For 10 crystals that contain selenium, refractive index at 589 nm, refractive index at 193 nm and onset of strong absorption were computed with VASP at the r2SCAN (shifted to the HSE06 gap) level and are collected below. No calculation enters the mean atomic mass, which is fixed by the formula.

```
crystal,structure,mean atomic mass (u),refractive index at 589 nm,refractive index at 193 nm,onset of absorption above 10 per μm (eV)
Pb3Te2Se,I4/mmm,159,6.628,1.162,1.6
Cu2SiSe3,Cc,65,3.463,2.336,2.0
PbSe2,Pbcn,122,3.239,1.073,1.1
In4Cu4Se7S,Imm2,81,3.100,2.404,2.0
Ag2HgSnSe2S2,Fmm2,95,3.043,2.281,2.0
Ag2HgSnSe2S2,C2,95,3.043,2.264,2.0
CdCu2SiSe4,I-42m,73,2.978,2.345,2.7
MgAg2SnSe4,I-4,84,2.888,2.484,2.4
LaSeO,Cmce,78,2.761,2.417,2.9
CuSeCN,P6_3mc,42,2.190,1.534,4.2
```

Among all entries, CuSeCN has the highest onset of strong absorption at 4.2 eV, while PbSe2 has the lowest at 1.1 eV. Crystals with a higher refractive index at 589 nm tend to have a lower onset of strong absorption. This does not hold for Pb3Te2Se and PbSe2: Pb3Te2Se has the higher refractive index at 589 nm (6.628 against 3.239), but its onset of strong absorption is higher (1.6 eV against 1.1 eV).